# Results for crystals of space group P4_2/mnm: mean nearest-neighbour distance and density

The table lists mean nearest-neighbour distance and density for 10 crystals of space group P4_2/mnm. We compute all values with vdW-DF-cx in SIESTA.

| crystal | mean nearest-neighbour distance (Å) | density (g/cm³) |
|---|---|---|
| HfO2 | 2.084 | 9.294 |
| Ga3Os | 2.469 | 9.156 |
| GeO2 | 1.910 | 5.926 |
| SiO2 | 1.781 | 4.168 |
| TiO2 | 1.950 | 4.250 |
| Ga3Ru | 2.461 | 7.236 |
| Ga3Fe | 2.370 | 6.949 |
| CrO2 | 1.886 | 4.965 |
| ZnO | 1.954 | 5.352 |
| N | 1.135 | 1.097 |

The mean nearest-neighbour distance is largest for Ga3Os (2.469 Å) and smallest for N (1.135 Å). The mean nearest-neighbour distance and the density tend to rise together here: a larger mean nearest-neighbour distance usually comes with a higher density. Not every pair follows the pattern. For Ga3Ru and HfO2, the mean nearest-neighbour distances are 2.461 Å and 2.084 Å, so Ga3Ru has the larger mean nearest-neighbour distance, yet the densities are 7.236 g/cm³ and 9.294 g/cm³, and the density of Ga3Ru is the lower one.